The table below lists the surface energy and mean nearest-neighbour distance of 11 films with (10-10) faces. All values were calculated with MEAM in LAMMPS.

```
crystal       crystal structure   film  surface energy (J/m²)  mean nearest-neighbour distance (Å)
NiPt(10-10)                R-3m  5.5 Å                  1.866                                2.501
FePt(10-10)                R-3m  6.3 Å                  2.523                                2.593
CoPd(10-10)                R-3m  6.2 Å                  2.006                                2.504
Ir(10-10)                   hcp  9.5 Å                  2.863                                2.708
Co2Pd(10-10)          CdI2 type  4.6 Å                  1.954                                2.449
FePd(10-10)                R-3m  5.4 Å                  1.962                                2.579
LiMg2(10-10)                R32  7.9 Å                  0.667                                2.942
Pt(10-10)                   hcp  9.6 Å                  1.536                                2.666
CoCu(10-10)               P-3m1  6.4 Å                  1.594                                2.463
CoPt(10-10)                R-3m  4.7 Å                  2.505                                2.442
NiPd(10-10)               P-3m1  4.6 Å                  1.282                                2.477
```

The largest mean nearest-neighbour distance belongs to LiMg2(10-10) (2.942 Å), and the smallest to CoPt(10-10) (2.442 Å). If you compare the surface energy with the mean nearest-neighbour distance, no clear pattern shows up in this table.